## Mean nearest-neighbour distance and density of states near the Fermi level across films that contain silicon

This brief covers 8 films that contain silicon. For each, it gives mean nearest-neighbour distance and density of states near the Fermi level. The values come from LDA calculations run in CP2K.

\begin{tabular}{lrrrr}
\hline
crystal & crystal structure & film & mean nearest-neighbour distance (Å) & DOS within 0.2 eV of the Fermi level (states/eV per atom) \\
\hline
TiNiSi4(11-20) & R-3m & 3.6 Å & 2.2755 & 0.494 \\
SiGe2C(11-20) & P3m1 & 8.8 Å & 2.0392 & 0.097 \\
Si2Sn(110) & I4\_1/amd & 8.7 Å & 2.4633 & 0.493 \\
CoNiSi4(101) & P4/mmm & 9.2 Å & 2.2713 & 0.220 \\
LaNi2Si(11-20) & R-3m & 4.0 Å & 2.4101 & 1.029 \\
TiNiSi2(100) & Pmmn & 7.7 Å & 2.3025 & 0.535 \\
NiSi2(111) & fluorite & 12.6 Å & 2.2910 & 0.309 \\
TiMoSi4(110) & F222 & 6.1 Å & 2.4184 & 0.600 \\
\hline
\end{tabular}

- No crystal here exceeds Si2Sn(110) in mean nearest-neighbour distance, at 2.4633 Å. None falls below SiGe2C(11-20), at 2.0392 Å.
- The trend is positive. A higher density of states near the Fermi level usually comes with a larger mean nearest-neighbour distance.
- The trend fails for LaNi2Si(11-20) and Si2Sn(110). By density of states near the Fermi level, LaNi2Si(11-20) is ahead: 1.029 states/eV per atom against 0.493 states/eV per atom. By mean nearest-neighbour distance, the result is smaller for LaNi2Si(11-20): 2.4101 Å against 2.4633 Å.